Each row is one of 8 crystals that contain zirconium, and the columns give its volume per atom, elastic constant C12, density and formation energy as calculated with PET-MAD-S 1.6+D3(BJ) using UPET.

| crystal | volume per atom (Å³) | C12 (GPa) | density (g/cm³) | formation energy (eV/atom) |
|---|---|---|---|---|
| Zr3Si3N8 (R-3m) | 10.79 | 194 | 5.17 | −1.212 |
| ZrSiC2 (P6_3mc) | 13.31 | 89 | 4.47 | −0.113 |
| Zr3Si3N8 (P-6) | 13.34 | 99 | 4.18 | −1.326 |
| Zr3TiSe4S4 (P3m1) | 23.11 | 22 | 4.58 | −1.644 |
| ZrSn4Se2S8 (P3m1) | 23.47 | 40 | 4.62 | −0.819 |
| CaZrS3 (R32) | 23.51 | 59 | 3.21 | −2.086 |
| Zr2HfSe3S3 (P3m1) | 23.90 | 24 | 5.36 | −1.729 |
| ZrPI (P3m1) | 27.67 | 24 | 4.98 | −1.109 |

Where the elastic constant C12 is higher, the volume per atom is usually smaller. Zr3TiSe4S4 and CaZrS3 break the rule: CaZrS3 has a higher elastic constant C12 (59 GPa against 22 GPa) and still a larger volume per atom (23.51 Å³ against 23.11 Å³). Among these crystals, Zr3TiSe4S4 has the lowest elastic constant C12 (22 GPa) and Zr3Si3N8 (R-3m) the highest (194 GPa).